The 10 crystals of space group P3_121 in the table are listed with their formation energy and volume per atom. These were obtained from calculations with PBE+U in VASP.

| crystal | formation energy (eV/atom) | volume per atom (Å³) |
|---|---|---|
| GdSiBO5 | -3.38 | 11.0 |
| Li2EuSiO4 | -3.01 | 11.7 |
| CaVAlO5 | -2.97 | 14.3 |
| MnBPO5 | -2.59 | 10.2 |
| SrLi2CrO4 | -2.48 | 12.4 |
| VGaO4 | -2.31 | 17.2 |
| Li2TmNiO4 | -2.26 | 11.6 |
| CrSnBO5 | -2.02 | 13.3 |
| EuCu2GeS4 | -1.04 | 21.1 |
| EuCu2GeSe4 | -0.91 | 24.7 |

In the table, EuCu2GeSe4 has the largest volume per atom, at 24.7 Å³, and MnBPO5 has the smallest volume per atom, at 10.2 Å³. A larger volume per atom generally goes with a higher formation energy. An exception: CaVAlO5, with a larger volume per atom than Li2TmNiO4 (14.3 Å³ against 11.6 Å³), has a formation energy of -2.97 eV/atom, which is lower than the -2.26 eV/atom of Li2TmNiO4.